## Table of transverse speed of sound, minimum optical phonon frequency and bulk modulus for crystals that contain calcium

PBEsol calculations in Quantum ESPRESSO gave the transverse speed of sound, minimum optical phonon frequency and bulk modulus listed here for 8 crystals that contain calcium.

```
crystal                    transverse speed of sound (km/s)  min. optical phonon at Γ (cm⁻¹)  bulk modulus (GPa)
Ca2PbN2 (I4/mmm)                                      3.152                            -50.6               82.85
RbCaF3 (cubic perovskite)                             2.850                             52.7               53.01
CaLiP (P-62m)                                         4.356                            149.8               53.15
CaF2 (Pnma)                                           3.016                             85.0               78.17
CaWO3 (cubic perovskite)                              2.579                            -78.3              216.96
CaCo2Ge2 (I4/mmm)                                     3.257                            147.7              110.38
SrCa2P2 (P-3m1)                                       2.942                            109.1               43.64
Ca5Se4S (Immm)                                        3.126                             78.6               53.82
```

Minimum optical phonon frequency and transverse speed of sound mostly rise together: a higher minimum optical phonon frequency usually means a higher transverse speed of sound. SrCa2P2 goes against this: its minimum optical phonon frequency is higher than that of Ca2PbN2 (109.1 cm⁻¹ against -50.6 cm⁻¹), yet its transverse speed of sound is lower (2.942 km/s against 3.152 km/s). CaLiP and CaCo2Ge2 have nearly the same minimum optical phonon frequency (149.8 cm⁻¹ and 147.7 cm⁻¹) but clearly different transverse speed of sound: 4.356 km/s against 3.257 km/s. CaLiP has the highest minimum optical phonon frequency in the table, 149.8 cm⁻¹, and CaWO3 the lowest minimum optical phonon frequency, -78.3 cm⁻¹. In this table a negative frequency denotes an imaginary mode. Its presence means the structure is unstable as given.